**Maximum atomic spin moment and formation energy of crystals that contain manganese**

Here are calculated values for 12 crystals that contain manganese, covering maximum atomic spin moment and formation energy, obtained with PBE+U using VASP. The mean atomic mass column comes straight from the chemical formula rather than from the calculations.

```
crystal,structure,mean atomic mass (u),max. spin moment of an atom (μB),formation energy (eV/atom)
LiVMnO4,Cmcm,25.3,4.6,-2.38
SrMn2P2O10,Fddd,28.0,3.7,-2.46
SrMn2NiO6,C2/m,35.2,3.6,-1.96
RbMnAs3O9,P-6c2,36.4,4.6,-1.84
Sr3V2MnO9,P1,37.6,3.0,-2.75
Sr4Ti2MnO10,I4/mmm,38.9,3.2,-3.20
ScMn2BiO6,R3,46.0,4.5,-2.35
Nb6MnTl2O18,P-3m1,48.5,3.0,-2.71
Mn2Ni2W2O9,P-3c1,49.3,4.6,-1.76
Ba2SrMn2O6,I4/mmm,51.7,3.9,-2.62
Mn2Cd3O5,P-1,52.7,4.6,-1.58
Mn2Tl2O3,P4_32_12,80.9,4.5,-1.35
```

Looking at the formation energy, the extremes are Mn2Tl2O3 at -1.35 eV/atom and Sr4Ti2MnO10 at -3.20 eV/atom. As a rough rule in this table, the formation energy is higher for crystals whose maximum atomic spin moment is larger, although not every pair follows it. This does not hold for LiVMnO4 and Mn2Tl2O3: the maximum atomic spin moment of LiVMnO4 is larger (4.6 μB compared with 4.5 μB), but its formation energy is lower, -2.38 eV/atom against -1.35 eV/atom. Taking only the 5 crystals that contain strontium, the average formation energy is -2.60 eV/atom, compared with -2.00 eV/atom for those that do not.